This table holds maximum gap near the Fermi level and maximum atomic spin moment of 7 iron vacancies. Each value is a PBEsol result from GPAW.

```
crystal    crystal structure                                      defect  max. gap near the Fermi level (eV)  max. spin moment of an atom (μB)
FePO3                    R3m                Fe vacancy, cell of 39 atoms                               0.340                             3.735
MnFe3F8                 Cmmm  Fe vacancy (site 1 of 2), cell of 23 atoms                               0.427                             4.471
InFe3O6                   R3  Fe vacancy (site 2 of 3), cell of 39 atoms                               0.236                             3.732
MgFeF4                  Cmmm                Fe vacancy, cell of 23 atoms                               1.470                             4.012
FePS3                      –         Fe vacancy, sheet, cell of 29 atoms                               0.368                             0.438
Fe2Se3O9              P6_3/m                Fe vacancy, cell of 27 atoms                               0.405                             3.841
AlFeBi2O6                 R3                Fe vacancy, cell of 39 atoms                               0.239                             3.115
```

The Fe vacancy in MgFeF4 has the largest maximum gap near the Fermi level in the table, 1.470 eV. The Fe vacancy in InFe3O6 has the smallest, 0.236 eV. As a rule, where the maximum atomic spin moment is larger, the maximum gap near the Fermi level is larger too. The Fe vacancy in InFe3O6 and the Fe vacancy in FePS3 go against this. The Fe vacancy in InFe3O6 has the larger maximum atomic spin moment (3.732 μB against 0.438 μB), yet its maximum gap near the Fermi level is smaller: 0.236 eV against 0.368 eV. Split the table into the 4 crystals that contain oxygen and the rest. The mean maximum gap near the Fermi level is 0.305 eV in the first group and 0.755 eV in the second.